The following table gives calculated values of the elastic constant C11 and volume per atom for 8 crystals of space group I4mm that contain oxygen. All calculations were carried out with MACE-MPA-0 in MACE.

```
crystal   C11 (GPa)  volume per atom (Å³)
CaGdCuO4        244                 12.19
BaSrOsO4        150                 14.79
ScBiSO2         186                 15.90
ScBiTeO2        132                 18.57
YBiTeO2         146                 20.22
Ca4BiPO          88                 25.05
Ca4BiAsO         90                 25.54
Ca4BiSbO         90                 26.88
```

Where the elastic constant C11 was higher, the volume per atom was mostly smaller. This did not hold for Ca4BiSbO and Ca4BiPO. The elastic constant C11 of Ca4BiSbO was higher (90 GPa against 88 GPa), while its volume per atom was larger (26.88 Å³ against 25.05 Å³).